All values in the table are calculated results: the formation energy, volume per atom and density of 13 crystals that contain carbon, obtained with RPBE in the unnamed code.

```
crystal	structure	formation energy (eV/atom)	volume per atom (Å³)	density (g/cm³)
Mg3GaC	Pm-3m	0.11	17.708	2.90
TiWPC	R3m	-0.51	13.027	8.75
Mg2Co3Ni3C2	P-4m2	-0.11	11.165	6.33
TiWCO	R3m	-0.99	11.004	9.80
TiWBC	R3m	-0.46	10.877	9.71
TaBC2	P6_3mc	0.46	10.792	8.30
Li2Co3Ni3C2	P-4m2	-0.02	10.673	6.08
NbBC2	P6_3mc	0.48	10.596	5.00
NbV2B2C	P-3m1	-0.46	10.513	6.01
TiWCN	R3m	-0.59	10.319	10.37
NbV2BC2	P3m1	-0.46	10.231	6.21
NbV2C3	P-3m1	-0.49	9.924	6.44
VBC2	P6_3mc	0.36	9.184	3.88
```

The volume per atom ranges from 9.184 Å³ for VBC2 up to 17.708 Å³ for Mg3GaC. We looked for a link between the density and the volume per atom, but in this table there is no clear one. The density is the mean atomic mass divided by the volume per atom. With the mass in u and the volume in Å³, multiplying by 1.6605 gives the density in g/cm³.